# Computed effective hole mass and effective electron mass of crystals that contain boron

The following table covers 14 crystals that contain boron. It shows their calculated effective hole mass and effective electron mass, obtained with PBEsol in SIESTA. Before these calculations, each structure had been relaxed with r2SCAN. The mean atomic mass is not a calculated result. It follows directly from the formula of each crystal.

```json
[
  {"crystal": "AlIn3B2N6 (Cm)", "hole mass (mₑ)": 0.39, "electron mass (mₑ)": 0.22, "mean atomic mass (u)": 39.8},
  {"crystal": "B5Sb3As2 (Imm2)", "hole mass (mₑ)": 0.23, "electron mass (mₑ)": 0.29, "mean atomic mass (u)": 56.9},
  {"crystal": "B3AsP2 (I-4m2)", "hole mass (mₑ)": 0.27, "electron mass (mₑ)": 0.33, "mean atomic mass (u)": 28.2},
  {"crystal": "GaB3P4 (Cm)", "hole mass (mₑ)": 0.28, "electron mass (mₑ)": 0.33, "mean atomic mass (u)": 28.3},
  {"crystal": "Sc2In2BN5 (R3m)", "hole mass (mₑ)": 0.69, "electron mass (mₑ)": 0.34, "mean atomic mass (u)": 40.0},
  {"crystal": "AlB5O (C2/m)", "hole mass (mₑ)": 0.38, "electron mass (mₑ)": 0.38, "mean atomic mass (u)": 13.9},
  {"crystal": "AlGa3B2N6 (Cm)", "hole mass (mₑ)": 0.66, "electron mass (mₑ)": 0.39, "mean atomic mass (u)": 28.5},
  {"crystal": "Ba2HgB2O6 (R-3m)", "hole mass (mₑ)": 1.39, "electron mass (mₑ)": 0.41, "mean atomic mass (u)": 53.9},
  {"crystal": "Ga3B2P5 (R3m)", "hole mass (mₑ)": 0.26, "electron mass (mₑ)": 0.41, "mean atomic mass (u)": 38.6},
  {"crystal": "NaCdBO3 (C2/c)", "hole mass (mₑ)": 1.65, "electron mass (mₑ)": 0.44, "mean atomic mass (u)": 32.4},
  {"crystal": "NaZnBO3 (C2/c)", "hole mass (mₑ)": 1.44, "electron mass (mₑ)": 0.45, "mean atomic mass (u)": 24.5},
  {"crystal": "Al2BN3 (P6_3mc)", "hole mass (mₑ)": 0.77, "electron mass (mₑ)": 0.50, "mean atomic mass (u)": 17.8},
  {"crystal": "Al3BN4 (Cm)", "hole mass (mₑ)": 0.76, "electron mass (mₑ)": 0.51, "mean atomic mass (u)": 18.5},
  {"crystal": "B3AsO6 (C2)", "hole mass (mₑ)": 3.17, "electron mass (mₑ)": 1.36, "mean atomic mass (u)": 20.3}
]
```

- The effective electron mass is largest for B3AsO6 (1.36 mₑ) and smallest for AlIn3B2N6 (0.22 mₑ).
- For most crystals here, the effective hole mass and the effective electron mass change in the same direction. A larger effective hole mass usually comes with a larger effective electron mass.
- Not every pair fits. Compare AlIn3B2N6 (effective hole mass 0.39 mₑ, effective electron mass 0.22 mₑ) with Ga3B2P5 (effective hole mass 0.26 mₑ, effective electron mass 0.41 mₑ). The effective hole mass is larger for AlIn3B2N6, and yet the effective electron mass is smaller.